Crystals that contain lithium and their electronic permittivity, static permittivity and elastic constant C33

We ran LDA calculations in VASP on 6 crystals that contain lithium, and what you see in the table are the resulting electronic permittivity, static permittivity and elastic constant C33.

```
crystal            electronic relative permittivity  static relative permittivity  C33 (GPa)
KLi2BN2 (I4/mmm)                               3.64                         11.08      109.2
BaLiTeF (P4/nmm)                               4.94                         10.57       46.6
Li3PSe4 (I-42m)                                5.63                          7.96       33.3
LiTaO2 (P6_3/mmc)                              7.73                         13.74      270.8
Li2NbBiO6 (R3)                                 5.60                         19.20      118.0
Li2ZrMoO6 (R-3)                                6.35                        131.63      252.6
```

Among these crystals, LiTaO2 has the highest elastic constant C33, 270.8 GPa, while Li3PSe4 has the lowest, 33.3 GPa. A crystal with a higher elastic constant C33 here usually also has a higher static permittivity, though it isn't a strict rule. If you compare LiTaO2 with Li2NbBiO6, it goes against the trend. LiTaO2 has the higher elastic constant C33 (270.8 GPa against 118.0 GPa), and still its static permittivity (13.74) is lower than that of Li2NbBiO6 (19.20). Take the 3 crystals that contain oxygen. Their mean elastic constant C33 is 213.8 GPa. For the remaining crystals it's 63.0 GPa. Calculations of this kind do not show whether all of these crystals can be made, and some of them exist only on paper.